## Computed values of Poisson's ratio and shear modulus for crystals that contain selenium

The Poisson's ratio and shear modulus of 9 crystals that contain selenium were calculated with PBEsol by means of Quantum ESPRESSO. The values are reported in the table below. Unlike the other quantities, the mean atomic mass follows from the formula and is not a calculated result.

```
crystal,structure,Poisson's ratio,shear modulus (GPa),mean atomic mass (u)
Pb6SeS5,P-3m1,0.27,33,123.54
ScPb3Se4,Pm-3m,0.32,24,122.80
ZnHgTeSe,R3m,0.35,16,118.14
WSe3,P6/mmm,0.28,31,105.19
La2Se3,P-3m1,0.36,16,102.95
MgHgSe2,P3m1,0.37,14,95.71
AlInCdSe4,I-4,0.27,18,81.44
MgSe,zinc blende,0.36,15,51.64
MgBeSe2,P3m1,0.32,23,47.81
```

- The values of the shear modulus extend from 14 GPa, obtained for MgHgSe2, up to 33 GPa, obtained for Pb6SeS5.
- The Poisson's ratio tends to be lower where the shear modulus is higher.
- The tendency does not hold for ScPb3Se4 and AlInCdSe4. Here ScPb3Se4 has the higher shear modulus (24 GPa, against 18 GPa for AlInCdSe4), but its Poisson's ratio, 0.32, is higher than the 0.27 found for AlInCdSe4.